## Calculated work function, maximum atomic spin moment and density of states near the Fermi level for films that contain nickel

Below are 11 films that contain nickel. For each, the work function, maximum atomic spin moment and density of states near the Fermi level are given. The values come from r2SCAN calculations in VASP. The crystal structures were relaxed beforehand with a different method, PBEsol.

```
crystal          crystal structure                    film  work function (eV)  max. spin moment of an atom (μB)  DOS within 0.2 eV of the Fermi level (states/eV per atom)
MnFeNi2(001)                     –  8 Å, Mn at the surface                3.89                              3.91                                                       0.62
FeNi(100)                     Pmmn                   5.0 Å                4.16                              3.15                                                       0.93
MnNi2Sb(110)               Heusler                   4.2 Å                4.32                              4.05                                                       0.61
Ni3Cu2Ru(11-20)                  –  7 Å, Ru at the surface                4.35                              2.09                                                       0.88
Co3Ni2(001)                   C2/m                  11.6 Å                4.39                              1.98                                                       0.89
CoNiCu(11-20)                 P3m1                   4.9 Å                4.43                              2.02                                                       0.84
MnNiSb(110)           half-Heusler                   4.1 Å                4.44                              4.05                                                       0.64
Fe3Ni2(0001)                  R-3m                   4.0 Å                4.51                              2.93                                                       0.92
CoNi2(0001)                  P-3m1                  12.0 Å                4.72                              1.93                                                       0.96
FeCoNi2(110)                  Pmmm                   6.0 Å                4.98                              3.09                                                       0.72
CoNi2Pt2(010)                 Imm2                   7.2 Å                5.08                              2.14                                                       0.96
```

As a rule, the maximum atomic spin moment is smaller where the density of states near the Fermi level is higher. The rule is not strict. Not every pair fits. For FeNi(100) the density of states near the Fermi level is 0.93 states/eV per atom and the maximum atomic spin moment is 3.15 μB. For CoNiCu(11-20) they are 0.84 states/eV per atom and 2.02 μB. The maximum atomic spin moment of FeNi(100) is larger, although its density of states near the Fermi level is higher. Of the crystals listed, 3 contain manganese. Mean maximum atomic spin moment: 4.00 μB. Mean for the remainder: 2.42 μB.